# Calculated density and mean nearest-neighbour distance of crystals of space group Imm2

The table lists the density and mean nearest-neighbour distance of 17 crystals of space group Imm2, as calculated with PBEsol in the unnamed plane-wave code. Unlike the other columns, the mean atomic mass follows from the formula alone.

```
crystal	mean atomic mass (u)	density (g/cm³)	mean nearest-neighbour distance (Å)
Al2Ga2InAs5	68.28	4.77	2.475
Y2Sc2Ga3N7	41.07	5.97	2.166
Cd4HgTe4Se	123.96	6.24	2.741
Nb2CN	52.96	8.03	2.216
YScAl2O6	28.38	4.82	1.934
CuSi2P3	35.44	3.33	2.228
AlInBSb3	86.32	5.37	2.533
Na2LiLu3Rh3Sb3	104.32	9.60	2.827
Nb2CS	57.47	7.24	2.325
Mg2Zn2CdO5	37.18	4.90	1.995
Mg2CdHg2Te5	120.02	5.87	2.797
Ga2In3N5	55.39	6.71	2.013
In2BAs3	77.54	5.74	2.272
TaNbSb2	129.34	10.39	2.772
ZrNb2CN2	52.84	7.87	2.197
AlGa2As2P	57.87	4.40	2.393
Y2Sc2Ga2InN7	44.29	6.21	2.198
```

At the top of the range in mean nearest-neighbour distance stands Na2LiLu3Rh3Sb3 with 2.827 Å. At the bottom stands YScAl2O6 with 1.934 Å. Crystals with a larger mean nearest-neighbour distance mostly have a higher mean atomic mass as well. One exception is given by CuSi2P3 and Ga2In3N5, with values of mean nearest-neighbour distance of 2.228 Å and 2.013 Å and values of mean atomic mass of 35.44 u and 55.39 u. Here the crystal with the larger mean nearest-neighbour distance, CuSi2P3, has the lower mean atomic mass.